Results for crystals of three elements: band gaps

Calculations with vdW-DF-C09 in SIESTA gave the band gaps of the 9 crystals of three elements listed here. Before these calculations, the structures had been relaxed with PBEsol. The mean atomic mass was not a result of the calculations. It followed directly from the formula.

| crystal | structure | mean atomic mass (u) | band gap (eV) |
|---|---|---|---|
| ScAlO3 | R3c | 24 | 4.778 |
| LiTaO3 | R3c | 47 | 3.718 |
| KAlSe2 | C2/c | 56 | 2.835 |
| V2CdO6 | C2/m | 34 | 2.197 |
| GaAlAs2 | Pmc2_1 | 62 | 1.075 |
| Li6SbAs | R-3m | 30 | 0.870 |
| CaMgSi | P-6m2 | 31 | 0.000 |
| Al2CoIr | P4/mmm | 76 | 0.000 |
| ScFeO3 | R3m | 30 | 0.000 |

No clear relation between mean atomic mass and band gap was seen in this table. Averaged over the 4 crystals that contain oxygen, the band gap was 2.673 eV. For the remaining crystals the mean was 0.956 eV.